A worked example: lattice parameter a, lattice parameter b and density in crystals of space group Pm that contain lead

Each row of the table is one of 8 crystals of space group Pm that contain lead, and the columns give the lattice parameter a, lattice parameter b and density. These values were obtained by calculation with SevenNet-0 in SevenNet 0.13.0. Keep in mind that such calculations cannot show whether every one of these crystals can be made, and some are known only on paper.

```
crystal      a (Å)   b (Å)  density (g/cm³)
Si5Sn2Pb     6.075  4.1708            4.569
BaSr2PbHF7   7.218  4.2447            5.025
Si3Ge2PbC2   6.115  3.3059            5.599
Ge3Sn2Pb3    6.583  4.5135            6.449
MnPb3Te2Se2  4.657  4.4972            7.113
CuPb3Te2Se2  4.666  4.5843            7.306
SnPb3Te2Se2  4.558  4.5079            7.349
PtPb3Te2Se2  4.682  4.4810            8.285
```

For lattice parameter a, the table runs from 4.558 Å for SnPb3Te2Se2 up to 7.218 Å for BaSr2PbHF7. Sort the rows by lattice parameter a and the density mostly drops as you go, so a larger lattice parameter a usually means a lower density. Not every pair follows this rule. Ge3Sn2Pb3 has a larger lattice parameter a than Si5Sn2Pb (6.583 Å against 6.075 Å), yet its density is higher: 6.449 g/cm³ against 4.569 g/cm³. Group the crystals by whether they contain selenium. The 4 that do have a mean lattice parameter a of 4.641 Å, the others one of 6.498 Å.